**Calculated volume per atom and density of crystals of space group Pmma**

Using VASP with LDA, volume per atom and density were computed for 8 crystals of space group Pmma, and these values make up the table below. The mean atomic mass is not a calculated result: it follows directly from the formula.

<table>
<tr><th>crystal</th><th>mean atomic mass (u)</th><th>volume per atom (Å³)</th><th>density (g/cm³)</th></tr>
<tr><td>ZrTiPb2</td><td>138.4</td><td>21.462</td><td>10.71</td></tr>
<tr><td>ZrHfTa2W2</td><td>166.5</td><td>18.384</td><td>15.04</td></tr>
<tr><td>ZrHfNb2W2</td><td>137.2</td><td>18.309</td><td>12.44</td></tr>
<tr><td>ZrTaNb2W2</td><td>137.6</td><td>17.877</td><td>12.78</td></tr>
<tr><td>Zr3HfSi4</td><td>70.6</td><td>17.068</td><td>6.87</td></tr>
<tr><td>ZrHfV2W2</td><td>123.2</td><td>16.523</td><td>12.38</td></tr>
<tr><td>TiTaSi4</td><td>56.9</td><td>14.096</td><td>6.70</td></tr>
<tr><td>BaSrTi2O6</td><td>41.7</td><td>11.956</td><td>5.79</td></tr>
</table>

Of all entries, ZrHfTa2W2 shows the highest density (15.04 g/cm³), while BaSrTi2O6 shows the lowest (5.79 g/cm³). If the rows are compared pairwise, the one with the higher density usually also has the higher mean atomic mass. Compare ZrHfNb2W2 with ZrTiPb2. With 12.44 g/cm³ against 10.71 g/cm³, ZrHfNb2W2 has the higher density, and still its mean atomic mass is lower: 137.2 u against 138.4 u. The larger volume per atom of ZrTiPb2 explains the result: 21.462 Å³, compared with 18.309 Å³ for ZrHfNb2W2. Density being mean atomic mass over volume per atom, ZrTiPb2 ends up less dense although its atoms are heavier. If only the 4 crystals that contain tungsten are taken, the mean density is 13.16 g/cm³. Without them it is 7.52 g/cm³.